Below, 9 films that contain tungsten with their electron affinity, minimum direct gap, ionisation energy and surface energy, each value calculated at the PBEsol level in the unnamed plane-wave code.

```
crystal	crystal structure	film	electron affinity (eV)	minimum direct gap (eV)	ionisation energy (eV)	surface energy (J/m²)
Ta2WMoN4(010)	Cm	6.1 Å	3.8	0.21	3.9	1.4
WPbO4(001)	I4_1/a	6.0 Å	3.8	3.56	7.2	0.3
AlWO4(110)	C2/m	4.8 Å	4.0	1.02	5.0	1.4
TiWO4(100)	Imm2	4.0 Å	4.1	0.54	4.5	0.6
TiWO5(100)	Pmn2_1	3.8 Å	4.3	2.65	6.9	0.5
WSiO4(110)	I4_1md	4.3 Å	5.1	0.63	5.7	0.9
WPbS4(001)	I4_1/a	15.5 Å	5.3	0.92	6.0	0.1
WO3(100)	P4/ncc	13.1 Å	7.5	1.12	8.6	0.9
WTeO6(10-10)	R-3	4.4 Å	7.6	1.15	8.7	0.6
```

Crystals with a larger minimum direct gap tend to have a higher ionisation energy as well, though not without exceptions. WPbO4(001) and WTeO6(10-10) do not fit the tendency. The minimum direct gap of WPbO4(001) is larger (3.56 eV against 1.15 eV), while its ionisation energy is lower (7.2 eV against 8.7 eV).

Another case of this kind concerns TiWO5(100) and WO3(100). Of the two, TiWO5(100) has the larger minimum direct gap, 2.65 eV as opposed to 1.12 eV, whereas its ionisation energy is lower: 6.9 eV against 8.6 eV for WO3(100). Minimum direct gap ranges from 0.21 eV for Ta2WMoN4(010) to 3.56 eV for WPbO4(001).